The change in volume per atom, distance to the site's neighbours and maximum gap near the Fermi level of germanium-doped crystals that contain oxygen, as calculated

For 10 germanium-doped crystals that contain oxygen, I calculated the change in volume per atom, distance to the site's neighbours and maximum gap near the Fermi level with r2SCAN+rVV10 in the unnamed plane-wave code, and the results are in the table below.

| crystal | crystal structure | defect | change in volume (%) | mean distance to neighbours (Å) | max. gap near the Fermi level (eV) |
|---|---|---|---|---|---|
| HgO | P3_221 | Ge-doped, cell of 24 atoms | −3.174 | 1.772 | 0.5 |
| In2O3 | R3m | Ge-doped, cell of 35 atoms | −1.765 | 1.855 | 1.1 |
| PbTiO3 | P4mm | Ge-doped, cell of 40 atoms | 0.621 | 2.542 | 1.8 |
| SrTiO3 | I4/mcm | Ge-doped, cell of 40 atoms | −0.966 | 1.905 | 2.4 |
| Ta2O5 | C2/c | Ge-doped, cell of 28 atoms | −1.634 | 1.901 | 2.9 |
| Ca2SnO4 | Pbam | Ge-doped, cell of 56 atoms | −1.198 | 1.966 | 3.5 |
| AlGa3O6 | R3 | Ge-doped, cell of 40 atoms | 1.201 | 2.049 | 3.6 |
| AlPO4 | I-4 | Ge-doped, cell of 30 atoms | 0.403 | 1.921 | 3.7 |
| Y2Si2O7 | P2_1/m | Ge-doped, cell of 44 atoms | 0.849 | 1.743 | 5.5 |
| SiO2 | Ibam | Ge-doped, cell of 54 atoms | 0.571 | 1.718 | 6.2 |

In terms of maximum gap near the Fermi level, the range runs from 0.5 eV for Ge-doped HgO up to 6.2 eV for Ge-doped SiO2. Where the maximum gap near the Fermi level is larger, the change in volume per atom tends to be larger too. Ge-doped Ca2SnO4 and Ge-doped PbTiO3 go the other way. The maximum gap near the Fermi level is 3.5 eV for Ge-doped Ca2SnO4 and 1.8 eV for Ge-doped PbTiO3, so larger for Ge-doped Ca2SnO4, but the change in volume per atom of Ge-doped Ca2SnO4 is smaller, −1.198 % against 0.621 %.